**Crystals of three elements: density and volume per atom**

Below are PBE results for 13 crystals of three elements. The calculations were run in VASP 6.6.1 and give the density and volume per atom of each crystal.

| crystal | structure | density (g/cm³) | volume per atom (Å³) |
|---|---|---|---|
| PtIrMo6 | P-4m2 | 12.79 | 15.6 |
| Ta4Si3Ge | Pmmm | 11.32 | 16.1 |
| Co3CuAg2 | P3m1 | 9.34 | 13.5 |
| HfV2Co2 | I4/mmm | 9.03 | 14.6 |
| Ni2SeS | R-3m | 6.63 | 14.3 |
| LaNiSi2 | Cmcm | 5.82 | 18.1 |
| InCuTe2 | P-4m2 | 5.75 | 31.3 |
| Zr4Ni3P8 | P-4m2 | 5.73 | 15.2 |
| Zn3SeS2 | Imm2 | 4.41 | 21.3 |
| RbVBr3 | P6_3/mmc | 3.87 | 32.3 |
| CaGaSi3 | Fmm2 | 3.33 | 19.3 |
| Ca3PN | Pm-3m | 2.60 | 21.1 |
| Na3LiCl4 | Pm-3m | 2.08 | 21.8 |

In this table, the density mostly falls as the volume per atom rises. A few crystals may depart from this. InCuTe2 and CaGaSi3 run against this trend. InCuTe2 has the larger volume per atom (31.3 Å³ against 19.3 Å³). Yet its density is higher, at 5.75 g/cm³ against 3.33 g/cm³.

The average atomic mass is 108 u in InCuTe2 and 39 u in CaGaSi3. This explains why InCuTe2 is the denser of the two despite its larger volume per atom. Density is the ratio of mean atomic mass to volume per atom, and the mass term dominates here. PtIrMo6 and Ni2SeS likewise depart from the tendency. Of the two, PtIrMo6 has the larger volume per atom (15.6 Å³ against 14.3 Å³). Its density (12.79 g/cm³) is still higher than that of Ni2SeS (6.63 g/cm³). Density is mean atomic mass divided by volume per atom. For PtIrMo6, the volume per atom is larger than for Ni2SeS. The mean atomic mass, however, is 120 u compared with 57 u. This is why PtIrMo6 has the higher density.